The table below lists the calculated substitution energy, distance to the site's neighbours and change in volume per atom of 11 point defects in crystals that contain arsenic, obtained with PBEsol in the unnamed plane-wave code.

```json
[
  {"crystal": "Al6Sb3As2P", "crystal structure": "P3m1", "defect": "Si-doped, cell of 48 atoms", "substitution energy (eV)": 0.66, "mean distance to neighbours (Å)": 2.41, "change in volume (%)": -1.2},
  {"crystal": "ZnIn2SnAs4", "crystal structure": "I-42m", "defect": "P-doped, cell of 32 atoms", "substitution energy (eV)": -0.02, "mean distance to neighbours (Å)": 2.51, "change in volume (%)": -0.7},
  {"crystal": "LaAsO4", "crystal structure": "I4_1/a", "defect": "P-doped, cell of 60 atoms", "substitution energy (eV)": -3.59, "mean distance to neighbours (Å)": 1.56, "change in volume (%)": -0.6},
  {"crystal": "CuAsS", "crystal structure": "Pnma", "defect": "P-doped, cell of 48 atoms", "substitution energy (eV)": -0.17, "mean distance to neighbours (Å)": 2.29, "change in volume (%)": -0.6},
  {"crystal": "Al5In2Sb6As", "crystal structure": "Cm", "defect": "Ga-doped, cell of 28 atoms", "substitution energy (eV)": 0.03, "mean distance to neighbours (Å)": 2.65, "change in volume (%)": -0.1},
  {"crystal": "In4SbAsP2", "crystal structure": "Cm", "defect": "Sn-doped, cell of 32 atoms", "substitution energy (eV)": 0.77, "mean distance to neighbours (Å)": 2.77, "change in volume (%)": -0.1},
  {"crystal": "Ga4InAs5", "crystal structure": "R3m", "defect": "Hg-doped, cell of 40 atoms", "substitution energy (eV)": 1.31, "mean distance to neighbours (Å)": 2.58, "change in volume (%)": 0.7},
  {"crystal": "Al2Ga3As5", "crystal structure": "R3m", "defect": "Sb-doped, cell of 40 atoms", "substitution energy (eV)": 0.68, "mean distance to neighbours (Å)": 2.58, "change in volume (%)": 1.2},
  {"crystal": "In7As6P", "crystal structure": "R3", "defect": "Pb-doped, cell of 28 atoms", "substitution energy (eV)": 1.20, "mean distance to neighbours (Å)": 2.76, "change in volume (%)": 1.6},
  {"crystal": "NbSiAs", "crystal structure": "P4/nmm", "defect": "Bi-doped, cell of 24 atoms", "substitution energy (eV)": 1.67, "mean distance to neighbours (Å)": 2.92, "change in volume (%)": 2.6},
  {"crystal": "AlGa3As2P2", "crystal structure": "Cm", "defect": "Pb-doped, cell of 32 atoms", "substitution energy (eV)": 2.07, "mean distance to neighbours (Å)": 2.70, "change in volume (%)": 2.8}
]
```

At the top of the range stands Pb-doped AlGa3As2P2, with a substitution energy of 2.07 eV. At the bottom stands P-doped LaAsO4, with -3.59 eV. If the rows are compared pairwise, the one with the larger change in volume per atom usually also has the higher substitution energy. Against the tendency, P-doped LaAsO4 combines a larger change in volume per atom than Si-doped Al6Sb3As2P (-0.6 % against -1.2 %) with a substitution energy that is lower (-3.59 eV against 0.66 eV). For these neutral defects, the energies correspond to exchanging atoms with the pure elements.